Results for films with (10-10) faces: electron affinity, ionisation energy and minimum direct gap

The table below lists the electron affinity, ionisation energy and minimum direct gap of 14 films with (10-10) faces, which we calculate with LDA in GPAW. For the structures, we rely on a prior relaxation with r2SCAN.

| crystal | crystal structure | film | electron affinity (eV) | ionisation energy (eV) | minimum direct gap (eV) |
|---|---|---|---|---|---|
| SiO2(10-10) | R32 | 4.6 Å | 3.093 | 7.11 | 4.0 |
| SiC(10-10) | wurtzite | 5.3 Å, H-capped | 1.903 | 5.21 | 3.4 |
| Al2GaB3N6(10-10) | P31m | 12.8 Å | 2.692 | 5.27 | 2.6 |
| ScAl2GaO6(10-10) | P-3m1 | 10.9 Å | 3.942 | 6.35 | 2.4 |
| ZnS(10-10) | wurtzite | 13.1 Å | 4.139 | 6.24 | 2.1 |
| AlP(10-10) | wurtzite | 10.0 Å | 3.960 | 5.75 | 1.9 |
| BP(10-10) | wurtzite | 8.3 Å | 4.685 | 5.34 | 1.7 |
| ZnSe(10-10) | wurtzite | 14.0 Å | 4.422 | 5.87 | 1.4 |
| Ge(10-10) | P6_3/mmc | 10.4 Å, H-capped | 3.631 | 4.29 | 0.7 |
| InN(10-10) | wurtzite | 6.1 Å | 4.904 | 5.51 | 0.6 |
| MgZnO2(10-10) | R-3m | 5.2 Å | 3.683 | 4.29 | 0.6 |
| KSnAs(10-10) | P6_3mc | 7.1 Å | 2.976 | 3.34 | 0.5 |
| ZrHfC2(10-10) | R-3m | 3.8 Å | 3.639 | 3.92 | 0.4 |
| GeSn(10-10) | wurtzite | 11.2 Å, H-capped | 4.229 | 4.50 | 0.3 |

On the whole, the ionisation energy rises with the minimum direct gap, with some exceptions. An exception is SiC(10-10): its minimum direct gap of 3.4 eV is larger than that of ZnSe(10-10) (1.4 eV), while its ionisation energy of 5.21 eV is lower than that of ZnSe(10-10) (5.87 eV). Another exception appears with Al2GaB3N6(10-10) and AlP(10-10). The minimum direct gap of Al2GaB3N6(10-10) is larger, 2.6 eV compared with 1.9 eV for AlP(10-10), but its ionisation energy (5.27 eV) is lower than that of AlP(10-10) (5.75 eV). SiO2(10-10) has the largest minimum direct gap in the table, 4.0 eV, and GeSn(10-10) has the smallest, 0.3 eV.